### Computed minimum direct gaps of crystals that contain oxygen

We computed minimum direct gaps with LDA in GPAW 26.7.0 for 10 crystals that contain oxygen, and the table gives the results. The crystal structures had been relaxed beforehand, using PBEsol. The formula alone gives the mean atomic mass, so that column does not depend on the calculations.

```
crystal    structure  minimum direct gap (eV)  mean atomic mass (u)
SiO2        I4_1/amd                     6.78                  20.0
P2O5            Fdd2                     5.32                  20.3
Al3InO6           R3                     3.71                  29.2
Li4TaAlO6       Amm2                     3.58                  27.6
Mg3ZnO4       P4/mmm                     3.53                  25.3
CdSb2O6        P-31m                     1.81                  50.2
MgZnO2           R3m                     1.65                  30.4
TiGeO3           R-3                     1.45                  33.7
ZnGeO3          R-3c                     1.35                  37.2
Ce2TiO6        P-3m1                     1.10                  47.1
```

Looking at the minimum direct gap, SiO2 sits at the top with 6.78 eV, while Ce2TiO6 is at the bottom with 1.10 eV. There is a clear tendency in the table for a larger minimum direct gap to come with a lower mean atomic mass. The tendency does not hold for Al3InO6 compared with Mg3ZnO4. Although the minimum direct gap of Al3InO6 is larger, at 3.71 eV against 3.53 eV, its mean atomic mass of 29.2 u is higher than the 25.3 u of Mg3ZnO4. A further counterexample: CdSb2O6 has a larger minimum direct gap than TiGeO3, 1.81 eV compared with 1.45 eV, and still its mean atomic mass (50.2 u) is higher than that of TiGeO3 (33.7 u).